In this exercise we look at 7 crystals of space group Pm. Their net spin moments per atom were calculated with PBE, using FLEUR, and are listed in the table. Only the formula is needed for the mean atomic mass, so it does not depend on the calculations.

```
crystal      net moment per atom (μB)  mean atomic mass (u)
Hf3MoSi4                          0.1                  93.0
V2NiPt3Si2                        0.1                 100.2
Fe2CoNiB4                         0.2                  34.1
Fe3Mo3GeSn                        0.8                  80.8
FeCo2Ni2Ru                        1.1                  65.4
Fe4CoNi4Pt                        1.5                  71.2
MnFe4Pd3Pt2                       1.8                  98.8
```

With almost equal mean atomic mass, 100.2 u for V2NiPt3Si2 and 98.8 u for MnFe4Pd3Pt2, the two crystals still differ clearly in net spin moment per atom, 0.1 μB against 1.8 μB. In this table, no clear link between the mean atomic mass and the net spin moment per atom can be seen.